None of the values in this table are measured. The density, band gap and mean nearest-neighbour distance of these 15 crystals that contain hafnium come from BLYP calculations carried out in SIESTA.

```
crystal     structure  density (g/cm³)  band gap (eV)  mean nearest-neighbour distance (Å)
HfN           WC type             12.8           0.00                                2.333
Hf2Rh          I4/mcm             12.5           0.00                                2.811
HfC         rock salt             12.2           0.00                                2.349
HfO2         fluorite             10.3           3.73                                2.226
HfO2         P4_2/nmc              9.9           4.56                                2.077
HfMo3N4          P2/m              9.8           0.00                                2.231
HfSi             Pnma              9.6           0.00                                2.630
HfNb2Pb3O9       Cmmm              8.7           0.00                                2.238
Zr4HfNbN6          Cm              8.1           0.00                                2.288
Hf2AlCuO6          R3              7.8           1.93                                2.016
HfSiS          P4/nmm              7.5           0.00                                2.652
BaCaHf2O6      P4/mmm              7.1           3.54                                2.256
HfTiO4           P2/c              6.0           2.73                                1.978
HfMn4Al8       I4/mmm              5.3           0.00                                2.583
HfSi2O6          C222              3.5           4.92                                1.681
```

The mean nearest-neighbour distance runs from 1.681 Å for HfSi2O6 up to 2.811 Å for Hf2Rh. Compare mean nearest-neighbour distance and band gap and you find that the larger the mean nearest-neighbour distance, the smaller the band gap, in most but not all cases. The tendency does not hold everywhere. Take HfO2 (fluorite) and Hf2AlCuO6: HfO2 (fluorite) has the larger mean nearest-neighbour distance, 2.226 Å against 2.016 Å, but its band gap of 3.73 eV is larger than the 1.93 eV of Hf2AlCuO6. The mean nearest-neighbour distance hardly differs between Zr4HfNbN6 (2.288 Å) and BaCaHf2O6 (2.256 Å). The band gap, on the other hand, does: 0.00 eV against 3.54 eV. As a rule, band gaps from BLYP are smaller than those found by measurement. As a rule, volumes from BLYP are slightly larger than measured, so the densities are slightly underestimated.